The following 11 films with (110) faces that contain selenium were calculated with HSE06 in VASP, and the table gives their electron affinity, ionisation energy and band gap. The input structures were relaxed with PBEsol prior to this work.

| crystal | crystal structure | film | electron affinity (eV) | ionisation energy (eV) | band gap (eV) |
|---|---|---|---|---|---|
| ZnSe(110) | zinc blende | 6.0 Å | 3.39 | 6.28 | 2.90 |
| Mg5Zn5Te6Se4(110) | – | 11 Å, Se at the surface | 3.45 | 6.06 | 2.61 |
| GaAgSe2(110) | I-42d | 8.4 Å | 3.93 | 6.31 | 2.38 |
| GaCuSe2(110) | I-42d | 7.9 Å | 3.71 | 5.84 | 2.14 |
| SnSe(110) | rock salt | 4.2 Å | 3.40 | 5.17 | 1.77 |
| Ga2Cu2Te3Se(110) | – | 8 Å, Se at the surface | 3.72 | 5.45 | 1.73 |
| InCuSe2(110) | I-42d | 10.2 Å | 4.18 | 5.65 | 1.47 |
| Hg2SeS(110) | – | 9 Å, S at the surface | 4.68 | 5.99 | 1.31 |
| Hg2TeSe(110) | – | 9 Å, Te at the surface | 4.05 | 5.23 | 1.17 |
| Pb4Se3S(110) | P4/mmm | 15.1 Å | 3.50 | 4.65 | 1.16 |
| Sb4Te3Se3(110) | P-1 | 14.0 Å | 4.36 | 5.09 | 0.73 |

In general, the ionisation energy is higher where the band gap is larger. The relation is a tendency, not a rule. The tendency does not hold for SnSe(110) compared with Hg2SeS(110). With a larger band gap (1.77 eV, against 1.31 eV for Hg2SeS(110)), SnSe(110) has a lower ionisation energy, 5.17 eV against 5.99 eV. ZnSe(110) has the largest band gap in this set (2.90 eV). The smallest value is that of Sb4Te3Se3(110) (0.73 eV).